Table of Young's modulus and minimum optical phonon frequency for crystals that contain iridium

For 15 crystals that contain iridium I calculated the Young's modulus and minimum optical phonon frequency with PET-MAD-S 1.6, using UPET. The results are in the table below.

```
crystal                Young's modulus (GPa)  min. optical phonon at Γ (cm⁻¹)
TaIr3 (Cu3Au type)                       499                              134
InIrBi (half-Heusler)                     89                              122
Ti6AuIr (Pm-3)                           133                              111
CdIrSi3 (I4mm)                           100                              106
IrWO4 (Cmmm)                             250                              103
IrSbS (Pmn2_1)                           196                               99
ZrIrSi2 (Pmn2_1)                         164                               98
NbAl2Ir (P4/mmm)                         151                               85
IrBiS (Pmn2_1)                           186                               84
NbPtIrRu (P4mm)                          231                               69
CuPtIrRu (P3m1)                          276                               57
Ga3Ir4Si (Im-3m)                          67                              -40
Al6CuIr (P-6m2)                           47                              -63
LaIr3Pb2 (P6/mmm)                        168                              -64
IrWO6 (P4/mmm)                           301                             -112
```

Minimum optical phonon frequency does not follow Young's modulus in any obvious way in these data. If you see a negative frequency in this table, read it as imaginary. It tells us that the structure is not stable in the form I computed.